**Surface energy and work function of films that contain niobium**

Below are surface energy and work function of 9 films that contain niobium, calculated with PBE using CP2K.

| crystal | crystal structure | film | surface energy (J/m²) | work function (eV) |
|---|---|---|---|---|
| Zr3NbC4(11-20) | R-3m | 6.6 Å | 3.067 | 3.3 |
| NbMo2(0001) | CdI2 type | 11.2 Å | 3.117 | 4.0 |
| NbP(110) | I4_1md | 8.2 Å | 2.153 | 4.1 |
| TaNbN2(11-20) | P-6m2 | 5.9 Å | 2.932 | 4.2 |
| NbWSi4(010) | Cmmm | 8.0 Å | 2.101 | 4.4 |
| NbNi3(100) | I4/mmm | 3.6 Å | 2.510 | 4.6 |
| Nb3W(110) | Fm-3m | 9.2 Å | 2.316 | 4.6 |
| NbAs2(010) | C2/m | 3.4 Å | 1.145 | 5.0 |
| NbTe2(010) | C2/m | 7.2 Å | 0.478 | 5.1 |

The surface energy ranges from 0.478 J/m² for NbTe2(010) to 3.117 J/m² for NbMo2(0001). Crystals with a higher surface energy mostly have a smaller work function. NbNi3(100) and NbP(110) go against this: NbNi3(100) has the higher surface energy (2.510 J/m² vs 2.153 J/m²), yet its work function is larger (4.6 eV vs 4.1 eV).